Table of gap between filled and empty levels and defect formation energy for point defects in crystals that contain selenium

This table gives gap between filled and empty levels and defect formation energy for 11 point defects in crystals that contain selenium. Calculations done in GPAW 26.7.0 at the PBEsol level.

```
crystal	crystal structure	defect	gap between filled and empty levels (eV)	defect formation energy (eV)
Zn4Te3Se	P-4m2	Zn vacancy (next to 4 Te), cell of 31 atoms	0.000	2.2
Al2SeS	–	Se vacancy, sheet, cell of 35 atoms	1.361	2.7
Zn3TeSeS	P3m1	Te-on-S antisite, cell of 24 atoms	0.517	0.8
InBiSe3	–	Se vacancy (next to 2 Bi and 1 In), sheet, cell of 19 atoms	0.146	1.5
Na2Li2TeSe	R3m	Te vacancy, cell of 23 atoms	0.534	3.0
Pb2SeS	P4/nmm	Pb-on-Se antisite, cell of 32 atoms	0.000	2.7
Mg3ZnSe4	R-3m	Mg vacancy (site 1 of 2), cell of 31 atoms	0.000	3.9
MgZnSe2	P3m1	Se-on-Zn antisite, −0.8% biaxial strain in the (0001) plane, cell of 36 atoms	1.109	2.9
Ga2SeS2	I4_1md	Ga vacancy, cell of 39 atoms	0.334	3.3
CdHg3Te3Se	Pmm2	Hg-on-Cd antisite, cell of 32 atoms	0.000	0.4
MgCd2SeS2	Cm	Se vacancy, −2.4% biaxial strain in the (11-20) plane, cell of 23 atoms	1.219	2.5
```

The Mg vacancy in Mg3ZnSe4 has the highest defect formation energy in the table, 3.9 eV. The Hg-on-Cd antisite in CdHg3Te3Se has the lowest, 0.4 eV. In this table, gap between filled and empty levels does not track defect formation energy in any visible way. The 4 crystals that contain tellurium average 1.6 eV in defect formation energy. The others average 2.8 eV. The defects are neutral. Their energies are for atoms exchanged with the pure elements.